Calculated defect formation energy and density of states near the Fermi level for point defects in crystals that contain yttrium

This brief collects calculated values of defect formation energy and density of states near the Fermi level for 9 point defects in crystals that contain yttrium. All calculations were done with PBE in GPAW 26.7.0.

| crystal | crystal structure | defect | defect formation energy (eV) | DOS within 0.4 eV of the Fermi level (states/eV per atom) |
|---|---|---|---|---|
| YNbC2 | R-3m | C vacancy, cell of 27 atoms | 0.1 | 0.3 |
| LaY3Al8 | P-4m2 | La-on-Y antisite (next to 12 Al, 2 La and 2 Y), cell of 24 atoms | 0.1 | 0.5 |
| LiYGa4 | P-6m2 | Li vacancy, cell of 35 atoms | 0.9 | 0.1 |
| Y2Ga8Co | P4/mmm | Ga vacancy (site 2 of 3), cell of 32 atoms | 0.9 | 0.3 |
| YGa2 | P6/mmm | Ga-on-Y antisite, cell of 24 atoms | 1.3 | 0.5 |
| KYPt2P2 | Pmm2 | K vacancy, cell of 23 atoms | 1.4 | 0.5 |
| Y2ZnRh | P4/mmm | Rh vacancy, cell of 31 atoms | 1.9 | 0.7 |
| YRuBi | half-Heusler | Bi vacancy, cell of 23 atoms | 2.9 | 1.0 |
| Y10Si3Ge3 | P-62m | Y interstitial, cell of 33 atoms | 3.2 | 0.8 |

On the whole, the density of states near the Fermi level and the defect formation energy rise together: a higher density of states near the Fermi level mostly goes with a higher defect formation energy. The trend does not hold for the La-on-Y antisite in LaY3Al8 and the Li vacancy in LiYGa4. Although the La-on-Y antisite in LaY3Al8 has a higher density of states near the Fermi level (0.5 states/eV per atom versus 0.1 states/eV per atom), its defect formation energy is lower, at 0.1 eV compared with 0.9 eV.